**Table of defect formation energy and outward shift of the neighbours: magnesium vacancies**

This page collects calculated values of defect formation energy and outward shift of the neighbours for 18 magnesium vacancies. All calculations were carried out in MACE with MACE-MPA-0.

```json
[
  {"crystal": "Mg6ZnCdO8", "crystal structure": "P4/mmm", "defect": "Mg vacancy (site 3 of 3), cell of 31 atoms", "defect formation energy (eV)": 5.539, "mean outward shift of neighbours (Å)": 0.151},
  {"crystal": "Mg4ZnCdO6", "crystal structure": "P2/m", "defect": "Mg vacancy (site 2 of 2), cell of 23 atoms", "defect formation energy (eV)": 6.372, "mean outward shift of neighbours (Å)": 0.162},
  {"crystal": "MgCu2", "crystal structure": "cubic Laves", "defect": "Mg vacancy, cell of 23 atoms", "defect formation energy (eV)": 1.583, "mean outward shift of neighbours (Å)": -0.027},
  {"crystal": "MgTi2GeO6", "crystal structure": "R3", "defect": "Mg vacancy, cell of 39 atoms", "defect formation energy (eV)": 2.485, "mean outward shift of neighbours (Å)": 0.055},
  {"crystal": "MgSn2O4", "crystal structure": "Imma", "defect": "Mg vacancy, cell of 27 atoms", "defect formation energy (eV)": 3.339, "mean outward shift of neighbours (Å)": 0.327},
  {"crystal": "MgAlAg2", "crystal structure": "Heusler", "defect": "Mg vacancy, cell of 31 atoms", "defect formation energy (eV)": 0.916, "mean outward shift of neighbours (Å)": -0.159},
  {"crystal": "Mg3FeB8", "crystal structure": "Cmmm", "defect": "Mg vacancy (site 1 of 2), cell of 23 atoms", "defect formation energy (eV)": 1.654, "mean outward shift of neighbours (Å)": 0.045},
  {"crystal": "Mg2Cd3O5", "crystal structure": "C2/m", "defect": "Mg vacancy, cell of 29 atoms", "defect formation energy (eV)": 5.902, "mean outward shift of neighbours (Å)": 0.254},
  {"crystal": "Mg14ZnAl", "crystal structure": "Amm2", "defect": "Mg vacancy (site 3 of 7), cell of 31 atoms", "defect formation energy (eV)": 0.711, "mean outward shift of neighbours (Å)": -0.039},
  {"crystal": "Mg3ZnO4", "crystal structure": "P-6m2", "defect": "Mg vacancy (site 1 of 2), cell of 31 atoms", "defect formation energy (eV)": 6.463, "mean outward shift of neighbours (Å)": 0.157},
  {"crystal": "Mg2GaNi3", "crystal structure": "R-3m", "defect": "Mg vacancy, cell of 23 atoms", "defect formation energy (eV)": 1.737, "mean outward shift of neighbours (Å)": -0.015},
  {"crystal": "MgSiN2", "crystal structure": "I-42d", "defect": "Mg vacancy, cell of 31 atoms", "defect formation energy (eV)": 5.316, "mean outward shift of neighbours (Å)": 0.048},
  {"crystal": "MgZn3O4", "crystal structure": "Pm-3m", "defect": "Mg vacancy, cell of 31 atoms", "defect formation energy (eV)": 6.031, "mean outward shift of neighbours (Å)": 0.133},
  {"crystal": "MgGeO3", "crystal structure": "C2/m", "defect": "Mg vacancy, cell of 29 atoms", "defect formation energy (eV)": 9.001, "mean outward shift of neighbours (Å)": 0.138},
  {"crystal": "Mg2TiSiO6", "crystal structure": "R3", "defect": "Mg vacancy (site 2 of 2), cell of 39 atoms", "defect formation energy (eV)": 7.269, "mean outward shift of neighbours (Å)": 0.082},
  {"crystal": "Mg2Ti3O8", "crystal structure": "P6_3mc", "defect": "Mg vacancy (4-fold site), cell of 25 atoms", "defect formation energy (eV)": 7.593, "mean outward shift of neighbours (Å)": 0.158},
  {"crystal": "LiMg", "crystal structure": "Amm2", "defect": "Mg vacancy, −1.5% biaxial strain in the (10-10) plane, cell of 31 atoms", "defect formation energy (eV)": 0.767, "mean outward shift of neighbours (Å)": -0.033},
  {"crystal": "RbMgBO3", "crystal structure": "P6_3/mmc", "defect": "Mg vacancy, cell of 35 atoms", "defect formation energy (eV)": 4.286, "mean outward shift of neighbours (Å)": 0.512}
]
```

Crystals with a higher defect formation energy tend to have a larger outward shift of the neighbours as well, although the trend is not without exceptions. The Mg vacancy in Mg2TiSiO6 and the Mg vacancy in MgSn2O4 run counter to this tendency. The Mg vacancy in Mg2TiSiO6 has the higher defect formation energy of the two, 7.269 eV against 3.339 eV, but a smaller outward shift of the neighbours, 0.082 Å against 0.327 Å. A further exception is the Mg vacancy in MgGeO3 compared with the Mg vacancy in RbMgBO3: the defect formation energy of the Mg vacancy in MgGeO3 is higher (9.001 eV against 4.286 eV), yet its outward shift of the neighbours is smaller (0.138 Å against 0.512 Å). Only neutral defects are treated, and the energies assume that atoms are exchanged with the pure elements.